The numbers below are calculated, not measured. They give outward shift of the neighbours and maximum shift of a host atom for 13 point defects in crystals that contain tellurium, from PBEsol runs in VASP 6.6.1.

| crystal | crystal structure | defect | mean outward shift of neighbours (Å) | max. shift of a host atom (Å) |
|---|---|---|---|---|
| MgMn3Te4 | P-4m2 | Mg vacancy, cell of 31 atoms | −0.18 | 0.193 |
| Zn2TeSe | Cm | Se-on-Te antisite, −1.5% biaxial strain in the (11-20) plane, cell of 32 atoms | −0.13 | 0.141 |
| Hg2TeS | P6_3mc | S vacancy, cell of 31 atoms | −0.12 | 1.821 |
| CaMg5Te6 | Cm | Mg-on-Te antisite (site 6 of 6), cell of 24 atoms | −0.10 | 1.433 |
| SnPbTe2 | R-3m | Sn-on-Pb antisite, cell of 28 atoms | −0.05 | 0.053 |
| PtTe2 | Pa-3 | Pt vacancy, cell of 23 atoms | −0.05 | 0.084 |
| ZnHg4Te5 | R3m | Te vacancy (site 4 of 5), cell of 29 atoms | −0.04 | 2.436 |
| Cd3HgTe4 | Pm | Cd-on-Hg antisite, cell of 32 atoms | −0.01 | 0.008 |
| Sb4Te5Se | C2/m | Se-on-Sb antisite (next to 1 Se and 5 Te), cell of 30 atoms | 0.01 | 0.209 |
| MgZn5Te2S4 | P3m1 | Zn vacancy (site 5 of 5), cell of 35 atoms | 0.02 | 0.321 |
| HgCdTe2 | P3m1 | Cd-on-Te antisite (next to 1 Cd and 3 Hg), cell of 36 atoms | 0.03 | 0.310 |
| BiSb3Te4Se2 | – | Sb-on-Se antisite (next to 1 Bi and 5 Sb), sheet, cell of 20 atoms | 0.04 | 0.126 |
| Sn2Pb3Te4Se | R3m | Pb vacancy (site 2 of 3), cell of 29 atoms | 0.06 | 0.141 |

The maximum shift of a host atom ranges from 0.008 Å for the Cd-on-Hg antisite in Cd3HgTe4 to 2.436 Å for the Te vacancy in ZnHg4Te5. I see no clear link between outward shift of the neighbours and maximum shift of a host atom in this table. The 4 crystals that contain mercury have a mean maximum shift of a host atom of 1.144 Å. The others average 0.300 Å.